## Point defects in crystals that contain carbon: distance to the site's neighbours and change in volume per atom

For 6 point defects in crystals that contain carbon, the table gives distance to the site's neighbours and change in volume per atom. The values come from PW91 calculations that I run in SIESTA 5.4.2.

\begin{tabular}{lrrrr}
\hline
crystal & crystal structure & defect & mean distance to neighbours (Å) & change in volume (\%) \\
\hline
SiC & P3m1 & 20\% B & 2.0313 & 4.274 \\
CaH2CClO3 & C2/m & Br-doped, cell of 32 atoms & 2.1665 & 1.323 \\
Hf4NbC5 & I4/mmm & 10\% O & 2.3479 & -0.256 \\
Si4PbC5 & I-4 & 5\% N & 1.9805 & -0.348 \\
Y3C2I & P-3m1 & N-doped, cell of 24 atoms & 2.5458 & -1.162 \\
CaC2 & C2/c & N-doped, cell of 24 atoms & 1.2160 & -1.964 \\
\hline
\end{tabular}

The change in volume per atom is largest for SiC with 20% B, at 4.274 %, and smallest for N-doped CaC2, at −1.964 %. The change in volume per atom tells you little about the distance to the site's neighbours here. The two show no clear link in this table.